## Calculated values: maximum shift of a host atom, outward shift of the neighbours and defect formation energy of oxygen vacancies

The following table gives calculated maximum shift of a host atom, outward shift of the neighbours and defect formation energy for 14 oxygen vacancies. The calculations used MACE-MPA-0 as implemented in MACE 0.3.16.

```
crystal     crystal structure                                                                               defect  max. shift of a host atom (Å)  mean outward shift of neighbours (Å)  defect formation energy (eV)
SnSiO4                   Cmmm  O vacancy (next to 2 Si), +1.5% biaxial strain in the (001) plane, cell of 23 atoms                           0.88                                  0.16                         3.630
Hf2TiSiO8                Cmm2                                            O vacancy (site 2 of 4), cell of 23 atoms                           0.36                                  0.27                         5.104
MgZn4CdO6                Pmm2                                  O vacancy (next to 1 Mg and 3 Zn), cell of 23 atoms                           0.32                                 -0.11                         4.764
ScAlO3                    R-3                                                          O vacancy, cell of 39 atoms                           0.18                                  0.15                         6.392
Y2TaNbO8                   C2                                            O vacancy (site 1 of 4), cell of 23 atoms                           0.17                                  0.01                         6.103
Ba2TiTaO6              P4/mmm                                  O vacancy (next to 1 Ta and 1 Ti), cell of 29 atoms                           0.07                                  0.04                         6.441
TiNbPb2O6              P4/mmm                                           O vacancy (next to 2 Nb), cell of 29 atoms                           0.25                                  0.01                         5.009
Sr2HfSnO6                I4/m                                            O vacancy (4-fold site), cell of 29 atoms                           0.36                                 -0.04                         4.897
GeO2                 P4_32_12                                                          O vacancy, cell of 23 atoms                           0.42                                 -0.29                         3.576
Hf3TiO8                 P-43m                                            O vacancy (4-fold site), cell of 23 atoms                           0.10                                  0.01                         5.182
AlIn2Cu3O6               C2/m                            O vacancy (next to 2 Al, 1 Cu and 1 In), cell of 35 atoms                           0.57                                  0.00                         4.285
BaSrNb2O6              P4/mmm                                            O vacancy (site 2 of 2), cell of 29 atoms                           0.11                                 -0.11                         5.650
Ba3HfPb2O9             P4/mmm                                            O vacancy (site 2 of 4), cell of 29 atoms                           0.18                                  0.01                         3.002
Ba2ZnHgO4              P4/mmm     O vacancy (5-fold site), +2% biaxial strain in the (001) plane, cell of 31 atoms                           0.40                                 -0.18                         2.125
```

The O vacancy in Ba2TiTaO6 shows the highest defect formation energy in the table (6.441 eV), while the O vacancy in Ba2ZnHgO4 shows the lowest defect formation energy (2.125 eV). A higher defect formation energy tends to go with a smaller maximum shift of a host atom, although not in every case. Take the O vacancy in Hf2TiSiO8 and the O vacancy in Ba3HfPb2O9. The defect formation energy of the O vacancy in Hf2TiSiO8 is higher, 5.104 eV against 3.002 eV, but its maximum shift of a host atom, 0.36 Å, is larger than that of the O vacancy in Ba3HfPb2O9, 0.18 Å.